Crystals that contain hafnium and their calculated Young's modulus and volume per atom

UPET calculations at the PET-OMat-S level were carried out for 11 crystals that contain hafnium, and the resulting Young's modulus and volume per atom are tabulated below.

| crystal | Young's modulus (GPa) | volume per atom (Å³) |
|---|---|---|
| HfNb2CrC4 (R3m) | 382.1 | 11.01 |
| ZrHfTiN3 (C2/m) | 340.1 | 11.20 |
| Hf3Si3N8 (R-3m) | 337.4 | 10.97 |
| HfTiSi4 (P2/c) | 228.9 | 15.24 |
| Hf4VN3 (P6_3/mmc) | 212.9 | 13.60 |
| HfMnNi2O6 (R3) | 205.1 | 10.66 |
| Zr3Hf4IrSi8 (Pm) | 189.2 | 16.94 |
| HfMo2 (cubic Laves) | 164.1 | 18.05 |
| Hf4ZnAu (C2/m) | 139.3 | 20.20 |
| ScHf2V (Pmm2) | 58.1 | 20.63 |
| HfPd (CsCl type) | 53.5 | 18.34 |

The Young's modulus is mostly lower where the volume per atom is larger. Against this trend, the Young's modulus of ZrHfTiN3 (340.1 GPa) is higher than that of HfMnNi2O6 (205.1 GPa), even though the volume per atom of ZrHfTiN3 (11.20 Å³) is larger than that of HfMnNi2O6 (10.66 Å³).